## Summary: density and mean nearest-neighbour distance of crystals of space group Pnma

I calculated the density and mean nearest-neighbour distance of 16 crystals of space group Pnma with PET-OMAD-S, using UPET 0.3.1, and the values are collected below. Only the mean atomic mass is not a calculated quantity here, since it follows from the formula.

| crystal | density (g/cm³) | mean atomic mass (u) | mean nearest-neighbour distance (Å) |
|---|---|---|---|
| MgH2 | 1.80 | 9 | 1.9948 |
| CaH2 | 2.05 | 14 | 2.2683 |
| Sr2ZnS3 | 4.09 | 56 | 2.5366 |
| YAl3Ni | 4.44 | 46 | 2.5207 |
| Ga2Se3 | 5.08 | 75 | 2.4065 |
| Ti2O3 | 5.40 | 29 | 2.0309 |
| ZnGeO3 | 6.62 | 37 | 1.9187 |
| TlPbBr3 | 6.73 | 130 | 3.0665 |
| PdSi | 7.69 | 67 | 2.4355 |
| PbF2 | 8.61 | 82 | 2.4388 |
| CaGaPt | 8.69 | 102 | 2.7008 |
| Ta2PbO6 | 9.21 | 74 | 2.0151 |
| TlAgSe | 9.25 | 130 | 2.8175 |
| PdGe | 9.40 | 90 | 2.4862 |
| PdSn | 9.90 | 113 | 2.6554 |
| TaSi | 11.54 | 105 | 2.5114 |

At the top of the range in mean nearest-neighbour distance is TlPbBr3 with 3.0665 Å, at the bottom ZnGeO3 with 1.9187 Å. In general, where the mean atomic mass is higher, the mean nearest-neighbour distance tends to be larger too. Compared with YAl3Ni, Ga2Se3 has a higher mean atomic mass (75 u against 46 u) and still a mean nearest-neighbour distance that is smaller (2.4065 Å against 2.5207 Å). Along PdSi 2.4355 Å, PdGe 2.4862 Å, PdSn 2.6554 Å, one element goes down a group of the periodic table and the mean nearest-neighbour distance goes up throughout.